Surface energy and mean nearest-neighbour distance computed for films that contain niobium

Calculations with SevenNet-l3i5 in SevenNet 0.13.0 give the surface energy and mean nearest-neighbour distance of the 8 films that contain niobium shown in the table.

```
crystal            crystal structure    film  surface energy (J/m²)  mean nearest-neighbour distance (Å)
NbWSi2Ge2(100)                  C2/m   8.1 Å                   1.01                                2.644
ZrNb(001)                     P2_1/m  11.3 Å                   1.52                                2.792
NbV(010)                        Cmmm  18.6 Å                   1.71                                2.665
TiNbAl2Ru4(11-20)               R-3m   4.3 Å                   2.34                                2.499
TaNbC2(010)                     C2/m   7.9 Å                   2.53                                2.173
NbWMo(11-20)                    P3m1  11.2 Å                   2.54                                2.709
Nb2C(11-20)                CdI2 type   4.7 Å                   2.70                                2.106
NbCrC(100)                    P4/nmm   7.7 Å                   2.87                                2.042
```

Of all entries, NbCrC(100) has the highest surface energy (2.87 J/m²) and NbWSi2Ge2(100) the lowest (1.01 J/m²). A higher surface energy mostly goes with a smaller mean nearest-neighbour distance in this table. The trend does not hold for every pair. NbWMo(11-20) has the higher surface energy (2.54 J/m² against 1.01 J/m²), yet its mean nearest-neighbour distance is larger than that of NbWSi2Ge2(100) (2.709 Å against 2.644 Å).